The following table gives outward shift of the neighbours and maximum shift of a host atom for 20 point defects in crystals that contain gallium. These are calculated values, obtained with tblite 0.8.0 at the GFN1-xTB level.

```
crystal      crystal structure                                                                       defect  mean outward shift of neighbours (Å)  max. shift of a host atom (Å)
Al2Ga4As5N                  Pm                                   As vacancy (site 2 of 5), cell of 23 atoms                                -0.113                           0.73
AlGa2InAsP3                 Pm                                   Ga vacancy (next to 4 P), cell of 31 atoms                                -0.046                           0.16
GaIn2P3                   P3m1                                   In vacancy (site 2 of 2), cell of 23 atoms                                -0.123                           0.14
AlGa4As2P3                Imm2                                           P-on-As antisite, cell of 30 atoms                                -0.043                           0.05
Al4GaP5                    R3m                            Ga-on-Al antisite (site 3 of 4), cell of 30 atoms                                 0.062                           0.07
Ga4SbAsP2                  R3m                                           P-on-As antisite, cell of 32 atoms                                -0.037                           0.04
Al2Ga3SbAs4                R3m                                   Ga vacancy (site 1 of 3), cell of 29 atoms                                -0.494                           0.60
Ga2In2AsP3                 R3m                   In-on-Ga antisite (next to 1 As and 3 P), cell of 32 atoms                                 0.143                           0.20
Al2Ga3P5                   R3m                            Ga-on-Al antisite (site 2 of 2), cell of 30 atoms                                 0.061                           0.06
AlGa7As8                    Cm                                   As vacancy (site 2 of 6), cell of 31 atoms                                -0.403                           0.85
Al2Ga4As3P3               P3m1                             P-on-As antisite (site 3 of 3), cell of 36 atoms                                -0.043                           0.04
AlGa2As2P                I-4m2    Al-on-P antisite, +2% biaxial strain in the (001) plane, cell of 30 atoms                                 0.006                           0.19
Al5Ga2As5P2                R3m                             P-on-As antisite (site 4 of 5), cell of 42 atoms                                -0.049                           0.05
GaInAsP                   C222  P-on-As antisite, −2.4% biaxial strain in the (110) plane, cell of 32 atoms                                -0.039                           0.05
GaAl3As4                    Cm                                                 Ga vacancy, cell of 31 atoms                                -0.251                           0.26
Al3Ga2As5                  R3m                                   Ga vacancy (site 1 of 2), cell of 29 atoms                                -0.215                           0.24
Ga3InAs4                 P-43m                                                 As vacancy, cell of 31 atoms                                -0.398                           1.13
AlGaInP3                  P3m1                                                 In vacancy, cell of 23 atoms                                -0.191                           0.22
Ga2AsP                   P-4m2                                           P-on-As antisite, cell of 32 atoms                                -0.041                           0.04
Ga5InAs4P2                  Pm                                   As vacancy (site 1 of 4), cell of 23 atoms                                -0.283                           0.81
```

The data suggest that the maximum shift of a host atom is generally smaller for crystals with a larger outward shift of the neighbours. This does not hold for every pair. The In-on-Ga antisite in Ga2In2AsP3 has the larger outward shift of the neighbours (0.143 Å against -0.043 Å for the P-on-As antisite in Al2Ga4As3P3), yet its maximum shift of a host atom is larger: 0.20 Å against 0.04 Å. For outward shift of the neighbours, the extremes are the In-on-Ga antisite in Ga2In2AsP3 at 0.143 Å and the Ga vacancy in Al2Ga3SbAs4 at -0.494 Å, the former being the largest and the latter the smallest in the table.